### Calculated minimum direct gap and ionisation energy of films that contain gallium

For 10 films that contain gallium, the minimum direct gap and ionisation energy given below were calculated with PBE using VASP. Structural relaxation preceded the calculations and was done with PBEsol.

\begin{tabular}{lrrrr}
\hline
crystal & crystal structure & film & minimum direct gap (eV) & ionisation energy (eV) \\
\hline
GaInP2(110) & I-42d & 6.0 Å & 0.84 & 5.29 \\
GaAlAs2(11-20) & R3m & 10.0 Å & 1.11 & 5.12 \\
LaGaO3(100) & Pnma & 8.3 Å & 2.72 & 5.98 \\
Al2GaAs3(100) & I-4m2 & 10.0 Å & 1.26 & 5.18 \\
Al2Ga2InSb5(11-20) & R3m & 4.4 Å & 1.37 & 4.91 \\
GaCuSeS(010) & Cc & 3.8 Å & 2.08 & 5.65 \\
GaN(110) & zinc blende & 6.4 Å & 1.80 & 5.79 \\
Ga3InAs4(010) & Cm & 10.2 Å & 1.07 & 5.01 \\
Al2Ga3P4N(11-20) & R3m & 7.5 Å & 1.52 & 5.60 \\
GaIn2As3(11-20) & P3m1 & 8.4 Å & 0.98 & 4.91 \\
\hline
\end{tabular}

Minimum direct gap and ionisation energy tend to rise together, a larger minimum direct gap mostly going with a higher ionisation energy. Al2Ga2InSb5(11-20) departs from this: its minimum direct gap is larger than that of GaInP2(110) (1.37 eV against 0.84 eV), yet its ionisation energy is lower (4.91 eV against 5.29 eV). Crystals that contain indium, 4 in number, average a minimum direct gap of 1.06 eV, the others 1.75 eV.